Oxygen vacancies in crystals that contain oxygen, with calculated defect formation energy, outward shift of the neighbours and maximum shift of a host atom

Each row of the table is one of 11 oxygen vacancies in crystals that contain oxygen, and the columns give its defect formation energy, outward shift of the neighbours and maximum shift of a host atom. The numbers were calculated in MACE with MACE-MPA-0.

| crystal | crystal structure | defect | defect formation energy (eV) | mean outward shift of neighbours (Å) | max. shift of a host atom (Å) |
|---|---|---|---|---|---|
| BaSr2O3 | P-3m1 | O vacancy (next to 6 Sr), cell of 23 atoms | 5.96 | 0.1 | 0.111 |
| Na2SO4 | Cmcm | O vacancy (3-fold site), cell of 27 atoms | 3.04 | -0.1 | 0.272 |
| Al2O3 | C2/m | O vacancy (site 2 of 3), cell of 29 atoms | 7.11 | -0.1 | 0.187 |
| Sc2O3 | Ia-3 | O vacancy, cell of 39 atoms | 0.07 | 0.2 | 0.239 |
| SiSn3O8 | C2/m | O vacancy (next to 1 Si), cell of 35 atoms | 4.23 | 0.3 | 0.377 |
| LaYHf2O7 | Imma | O vacancy (site 3 of 4), cell of 43 atoms | 5.54 | 0.1 | 0.234 |
| Si3GeO8 | P1 | O vacancy (site 2 of 8), cell of 23 atoms | 4.79 | -0.2 | 0.426 |
| ZrTi3O8 | P2 | O vacancy (site 1 of 4), cell of 23 atoms | 5.29 | 0.1 | 0.189 |
| BaNb2PbO6 | P4/mmm | O vacancy (site 2 of 2), cell of 29 atoms | 4.54 | 0.0 | 0.459 |
| CdH2O2 | – | O vacancy, sheet, cell of 34 atoms | 3.62 | -1.3 | 1.310 |
| ZrSiO | P4/nmm | O vacancy, cell of 23 atoms | 5.61 | 0.0 | 0.066 |

Across the table, a higher defect formation energy tends to go with a smaller maximum shift of a host atom. The O vacancy in BaNb2PbO6 and the O vacancy in Sc2O3 are an example where the tendency fails: the defect formation energy of the O vacancy in BaNb2PbO6 is higher (4.54 eV against 0.07 eV), and still its maximum shift of a host atom, 0.459 Å, is larger than the 0.239 Å found for the O vacancy in Sc2O3. Compare the O vacancy in Al2O3 with the O vacancy in ZrSiO as well: the O vacancy in Al2O3 has the higher defect formation energy of the two, 7.11 eV against 5.61 eV, and still its maximum shift of a host atom, 0.187 Å, is larger than the 0.066 Å found for the O vacancy in ZrSiO. The highest defect formation energy here is that of the O vacancy in Al2O3, 7.11 eV, and the lowest is that of the O vacancy in Sc2O3, 0.07 eV. Defect energies in this set are for neutral defects, with atoms exchanged with the pure elements.